**Work function and density of states near the Fermi level across a set of films with (110) faces**

The table below lists the work function and density of states near the Fermi level of 13 films with (110) faces, all calculated with PBE in GPAW 26.7.0 with local orbitals.

\begin{tabular}{lrrrr}
\hline
crystal & crystal structure & film & work function (eV) & DOS within 0.2 eV of the Fermi level (states/eV per atom) \\
\hline
TlBi(110) & zinc blende & 7.4 Å & 3.973 & 0.188 \\
MgAu(110) & CsCl type & 14.0 Å & 4.198 & 0.288 \\
BaSi2(110) & I4\_1/amd & 5.0 Å & 2.747 & 0.331 \\
InAu(110) & P4/mmm & 5.3 Å & 4.290 & 0.432 \\
RuSi(110) & CsCl type & 8.3 Å & 4.913 & 0.435 \\
ZrC(110) & rock salt & 8.3 Å & 3.520 & 0.445 \\
CuSe2(110) & Pa-3 & 6.6 Å & 4.758 & 0.598 \\
AlCo(110) & CsCl type & 8.1 Å & 4.776 & 0.733 \\
CoRuSi2(110) & P4/mmm & 4.1 Å & 4.991 & 0.758 \\
Mg2Sc3Ag5(110) & – & 12 Å, Mg at the surface & 3.774 & 0.776 \\
TiVSi4(110) & F222 & 6.1 Å & 4.211 & 0.852 \\
NaBi(110) & – & 7 Å, Na at the surface & 3.793 & 0.917 \\
ScAg(110) & – & 12 Å, Sc at the surface & 3.605 & 1.035 \\
\hline
\end{tabular}

The density of states near the Fermi level ranges from 0.188 states/eV per atom for TlBi(110) to 1.035 states/eV per atom for ScAg(110). For these crystals, the work function and the density of states near the Fermi level appear to vary independently of each other.